### Table of net spin moment per atom and band gap for sheets that contain bromine

Each row is one of 7 sheets that contain bromine. The columns hold net spin moment per atom and band gap. The values come from LDA calculations run in SIESTA 5.4.2. Geometries were taken from a rev-vdW-DF2 relaxation done beforehand.

```
crystal,form,net moment per atom (μB),band gap (eV)
Fe2PBr,2 layers,1.1,0.00
Cr2Br3Cl3,single layer,0.8,1.38
CdNi2Br6,2 layers,0.4,0.58
CrAsBr,4 layers,0.7,0.00
CrSBr,single layer,1.0,0.24
CrBr3,2 layers,0.8,1.22
CrCoS2Br2,single layer,0.5,0.00
```

No clear trend links net spin moment per atom and band gap in these data. The net spin moment per atom ranges from 0.4 μB for CdNi2Br6 to 1.1 μB for Fe2PBr.